The table below lists the shear modulus, longitudinal speed of sound and transverse speed of sound of 9 crystals of three elements, which I calculated with PET-OMat-S in UPET.

| crystal | shear modulus (GPa) | longitudinal speed of sound (km/s) | transverse speed of sound (km/s) |
|---|---|---|---|
| ZrSi2N3 (P-3m1) | 137.43 | 8.56 | 5.0 |
| HfNbN2 (P-6) | 144.12 | 6.62 | 3.8 |
| W2PN3 (Cm) | 152.40 | 6.68 | 3.7 |
| Ho3YN4 (Pm-3m) | 123.92 | 5.94 | 3.7 |
| Nb2AsP (Imm2) | 95.29 | 6.49 | 3.7 |
| MgPbS2 (P4/mmm) | 34.45 | 4.44 | 2.5 |
| HfInN2 (P4/mmm) | 61.27 | 5.03 | 2.4 |
| NbNiCu2 (F-43m) | 25.97 | 4.83 | 1.7 |
| InNi2Sn (Heusler) | 24.32 | 3.98 | 1.6 |

- Crystals with a higher longitudinal speed of sound mostly had a higher shear modulus as well.
- This did not hold for ZrSi2N3 compared with HfNbN2. With a higher longitudinal speed of sound of 8.56 km/s against 6.62 km/s, ZrSi2N3 still had a lower shear modulus, 137.43 GPa against 144.12 GPa.
- The 5 crystals that contain nitrogen had a mean longitudinal speed of sound of 6.57 km/s, against 4.94 km/s for the rest.